This table gives density and mean nearest-neighbour distance for 15 crystals of space group Pmma. They were computed in UPET 0.3.1 at the PET-OMat-S level. Unlike the other columns, the mean atomic mass follows directly from each formula.

| crystal | mean atomic mass (u) | density (g/cm³) | mean nearest-neighbour distance (Å) |
|---|---|---|---|
| Si4GeSn | 51 | 3.6 | 2.43 |
| SiGe | 50 | 3.8 | 2.41 |
| SrGaSi | 62 | 4.3 | 2.71 |
| TeSeO6 | 38 | 4.5 | 1.83 |
| LaAl4Co | 51 | 4.6 | 2.56 |
| FeRuSi4 | 45 | 5.5 | 2.36 |
| TiNbCo4 | 63 | 8.4 | 2.48 |
| FeNi | 57 | 8.5 | 2.49 |
| InAg | 111 | 8.7 | 2.94 |
| InPd2Sb | 112 | 9.6 | 2.73 |
| CoAuSn2 | 123 | 10.1 | 2.61 |
| InAu3O2 | 123 | 10.3 | 2.11 |
| CoW | 121 | 15.3 | 2.57 |
| RhW | 143 | 15.9 | 2.72 |
| IrW | 188 | 20.6 | 2.74 |

The density and the mean atomic mass tend to rise together: a higher density usually goes with a higher mean atomic mass. Compare TeSeO6 and Si4GeSn: the density is 4.5 g/cm³ for TeSeO6 and 3.6 g/cm³ for Si4GeSn, while the mean atomic mass is 38 u and 51 u. So the crystal with the higher density here has the lower mean atomic mass. Although its atoms are heavier, Si4GeSn is less dense than TeSeO6. The reason is the volume per atom: 23.18 Å³ for Si4GeSn against 13.84 Å³ for TeSeO6. Density is mean atomic mass over volume per atom, and here the volume outweighs the mass. At 20.6 g/cm³, the density of IrW is the highest in the table. The lowest is that of Si4GeSn, at 3.6 g/cm³. Down one group, the density rises at each step: CoW 15.3 g/cm³, RhW 15.9 g/cm³, IrW 20.6 g/cm³. Averaged over the 3 crystals that contain tungsten, the density is 17.3 g/cm³. For the rest it is 6.8 g/cm³.